Here we collect 12 cadmium-doped crystals and their maximum atomic spin moment and density of states near the Fermi level. Every value was calculated with r2SCAN, using VASP.

```
crystal	crystal structure	defect	max. spin moment of an atom (μB)	DOS within 0.4 eV of the Fermi level (states/eV per atom)
AlNi7	Fm-3m	Cd-doped, cell of 32 atoms	0.759	1.013
Fe	fcc	Cd-doped, cell of 27 atoms	2.908	0.864
Co	fcc	Cd-doped, cell of 27 atoms	1.916	0.708
MnAl	P4/mmm	Cd-doped, cell of 32 atoms	3.027	0.556
TiAu2	I4/mmm	Cd-doped, cell of 27 atoms	0.539	0.534
AlFeCo2	Heusler	Cd-doped, cell of 32 atoms	2.924	0.473
V2O3	R-3c	Cd-doped, cell of 40 atoms	1.959	0.419
FeCo	CsCl type	Cd-doped, cell of 32 atoms	3.048	0.339
TaAlCo2	Heusler	Cd-doped, cell of 32 atoms	1.125	0.255
VCrO3	R3c	Cd-doped, cell of 40 atoms	2.774	0.243
Al3CoCuIr	P4mm	Cd-doped, cell of 24 atoms	0.729	0.236
Cu4O3	I4_1/amd	Cd-doped, cell of 28 atoms	0.591	0.151
```

The density of states near the Fermi level and the maximum atomic spin moment show no obvious trend against each other in this set. Looking at the 3 crystals that contain iron, their maximum atomic spin moment averages 2.960 μB. The other crystals average 1.491 μB.